This table gives calculated values of the ionisation energy and band gap for 10 films that contain germanium. All calculations were carried out with PBEsol in VASP. Before these calculations, all structures were relaxed using PBE.

| crystal | crystal structure | film | ionisation energy (eV) | band gap (eV) |
|---|---|---|---|---|
| Ge2N2O(010) | Cmc2_1 | 11.7 Å | 6.67 | 1.6 |
| ZnGeP2(110) | I-42d | 3.9 Å | 5.73 | 1.3 |
| SiGe(11-20) | P-3m1 | 5.9 Å, H-capped | 5.05 | 1.9 |
| GeSnTeS(010) | Cm | 4.2 Å | 4.90 | 1.0 |
| GeSn2Te2Se(11-20) | P3m1 | 4.3 Å | 4.82 | 0.9 |
| Si3Ge(001) | Cmcm | 5.9 Å, H-capped | 4.79 | 1.4 |
| GeSnN2(010) | Ima2 | 7.8 Å | 4.72 | 1.1 |
| GeTe(001) | Pnma | 8.5 Å | 4.68 | 0.6 |
| Si7Ge(010) | Cmm2 | 9.5 Å, H-capped | 4.57 | 0.6 |
| SiGe5(11-20) | P3m1 | 8.1 Å, H-capped | 4.49 | 1.0 |

The ionisation energy ranges from 4.49 eV for SiGe5(11-20) to 6.67 eV for Ge2N2O(010). As the band gap becomes larger, the ionisation energy mostly becomes higher too, with some exceptions. The trend does not hold everywhere. Compare Si3Ge(001) and GeSnTeS(010), with a band gap of 1.4 eV and 1.0 eV respectively. Although Si3Ge(001) has the larger band gap, its ionisation energy of 4.79 eV is lower than the 4.90 eV found for GeSnTeS(010). GeSnN2(010) and GeSn2Te2Se(11-20) also go against the trend. The band gap of GeSnN2(010) is larger than that of GeSn2Te2Se(11-20) (1.1 eV and 0.9 eV respectively), but the ionisation energy of GeSnN2(010), at 4.72 eV, is lower than the 4.82 eV found for GeSn2Te2Se(11-20).